**Calculated outward shift of the neighbours and maximum gap near the Fermi level of point defects in crystals that contain silicon**

Calculated outward shift of the neighbours and maximum gap near the Fermi level are given for 8 point defects in crystals that contain silicon. The calculations used r2SCAN and were run in VASP.

| crystal | crystal structure | defect | mean outward shift of neighbours (Å) | max. gap near the Fermi level (eV) |
|---|---|---|---|---|
| Si3GeO8 | C2 | Si vacancy (site 2 of 2), cell of 23 atoms | -0.221 | 2.8 |
| Al2SiO5 | P-1 | O vacancy (site 9 of 10), cell of 31 atoms | -0.209 | 4.8 |
| SiGe | C2/m | Ge-on-Si antisite (site 3 of 3), cell of 36 atoms | 0.038 | 0.7 |
| Si5C3 | P-43m | C vacancy, cell of 31 atoms | 0.055 | 0.2 |
| Si3Ge3N8 | P-6 | Si-on-N antisite (next to 2 Ge and 1 Si), cell of 28 atoms | 0.075 | 2.5 |
| MgSiN2 | Pna2_1 | Si-on-Mg antisite, cell of 32 atoms | 0.091 | 2.6 |
| SiO2 | I-42d | Si vacancy, cell of 23 atoms | 0.104 | 4.0 |
| SiGe3C4 | Cm | Ge-on-C antisite (site 2 of 4), cell of 32 atoms | 0.212 | 1.4 |

The outward shift of the neighbours ranges from -0.221 Å for the Si vacancy in Si3GeO8 to 0.212 Å for the Ge-on-C antisite in SiGe3C4. No clear relation between the maximum gap near the Fermi level and the outward shift of the neighbours is apparent in this table. Averaged over the 3 crystals that contain oxygen, the outward shift of the neighbours is -0.109 Å, against 0.094 Å for the remaining crystals.